Here are calculated density of states near the Fermi level and work function for 15 films with (110) faces. The calculations were done with r2SCAN in VASP 6.6.1. The crystal structures were relaxed with PBE before these calculations.

```
crystal         crystal structure                    film  DOS within 0.2 eV of the Fermi level (states/eV per atom)  work function (eV)
AuPd(110)                  P4/nmm                   6.1 Å                                                       0.98               5.184
CrAu4(110)                   I4/m                   9.3 Å                                                       0.38               5.063
FeN(110)                        –  9 Å, Fe at the surface                                                       0.59               5.061
Ni2SiGe(110)                 Pmm2                   6.9 Å                                                       0.35               4.780
Nb(110)                       bcc                   7.0 Å                                                       1.31               4.662
WMoSi2Ge2(110)               P4mm                   4.6 Å                                                       0.73               4.595
InAu(110)                  P4/mmm                   8.0 Å                                                       0.29               4.447
MnGa(110)                  P4/mmm                   3.8 Å                                                       0.64               4.351
TiTaRu2(110)               P4/mmm                   4.4 Å                                                       0.70               4.340
TiSiGe(110)                  F222                   8.5 Å                                                       0.52               4.010
LuAu(110)               CsCl type                  10.0 Å                                                       0.69               3.631
ScGa(110)               CsCl type                   4.7 Å                                                       0.97               3.630
TiCrN2(110)                P4/mmm                   8.4 Å                                                       0.29               3.360
LaZn(110)               CsCl type                  13.3 Å                                                       0.90               3.075
Zr2HfN3(110)               I4/mmm                   4.6 Å                                                       0.45               2.497
```

I would not tell Nb(110) and WMoSi2Ge2(110) apart by work function (4.662 eV and 4.595 eV), but their density of states near the Fermi level values, 1.31 states/eV per atom and 0.73 states/eV per atom, differ clearly. Knowing the work function of a crystal here tells you little about its density of states near the Fermi level. Mean density of states near the Fermi level: 0.44 states/eV per atom for the 3 crystals that contain nitrogen, 0.70 states/eV per atom for all others.